Crystals that contain phosphorus: elastic constant C11, maximum zone-centre phonon frequency without LO shift and minimum optical phonon frequency

Here we turn to 11 crystals that contain phosphorus, whose elastic constant C11, maximum zone-centre phonon frequency without LO shift and minimum optical phonon frequency were calculated with PBE. All calculations were made in CP2K 2026.2, and the table below sets out the results.

```json
[
  {"crystal": "In4Sb2AsP (P3m1)", "C11 (GPa)": 71.49, "max. phonon at Γ, no LO shift (cm⁻¹)": 286.46, "min. optical phonon at Γ (cm⁻¹)": 29.5},
  {"crystal": "In2SbP (P3m1)", "C11 (GPa)": 74.66, "max. phonon at Γ, no LO shift (cm⁻¹)": 283.00, "min. optical phonon at Γ (cm⁻¹)": 32.0},
  {"crystal": "CaZnPI (R3m)", "C11 (GPa)": 88.99, "max. phonon at Γ, no LO shift (cm⁻¹)": 277.81, "min. optical phonon at Γ (cm⁻¹)": 49.2},
  {"crystal": "Al4AsP3 (P-43m)", "C11 (GPa)": 120.44, "max. phonon at Γ, no LO shift (cm⁻¹)": 418.26, "min. optical phonon at Γ (cm⁻¹)": 122.4},
  {"crystal": "AlInP2 (P-4m2)", "C11 (GPa)": 130.83, "max. phonon at Γ, no LO shift (cm⁻¹)": 397.83, "min. optical phonon at Γ (cm⁻¹)": 104.0},
  {"crystal": "AlP (wurtzite)", "C11 (GPa)": 150.92, "max. phonon at Γ, no LO shift (cm⁻¹)": 428.31, "min. optical phonon at Γ (cm⁻¹)": 108.2},
  {"crystal": "AlB2SbP2 (P3m1)", "C11 (GPa)": 200.11, "max. phonon at Γ, no LO shift (cm⁻¹)": 691.48, "min. optical phonon at Γ (cm⁻¹)": 100.5},
  {"crystal": "PbSbPO6 (P312)", "C11 (GPa)": 241.40, "max. phonon at Γ, no LO shift (cm⁻¹)": 708.26, "min. optical phonon at Γ (cm⁻¹)": 76.5},
  {"crystal": "ZrCoP (half-Heusler)", "C11 (GPa)": 290.15, "max. phonon at Γ, no LO shift (cm⁻¹)": 288.06, "min. optical phonon at Γ (cm⁻¹)": 252.7},
  {"crystal": "WP (WC type)", "C11 (GPa)": 371.65, "max. phonon at Γ, no LO shift (cm⁻¹)": 398.25, "min. optical phonon at Γ (cm⁻¹)": 390.5},
  {"crystal": "Co2P (antifluorite)", "C11 (GPa)": 426.91, "max. phonon at Γ, no LO shift (cm⁻¹)": 401.30, "min. optical phonon at Γ (cm⁻¹)": 296.9}
]
```

Crystals with a higher minimum optical phonon frequency tend to have a higher elastic constant C11 as well, though the rule is not without exceptions. Exceptions exist, and Al4AsP3 and PbSbPO6 provide one. Although Al4AsP3 has the higher minimum optical phonon frequency of the two, 122.4 cm⁻¹ against 76.5 cm⁻¹, its elastic constant C11 of 120.44 GPa is lower than that of PbSbPO6, 241.40 GPa. The highest elastic constant C11 in the table belongs to Co2P (426.91 GPa), the lowest to In4Sb2AsP (71.49 GPa). It is useful to split the table. The 3 crystals that contain indium average 92.33 GPa in elastic constant C11, while the others average 236.32 GPa.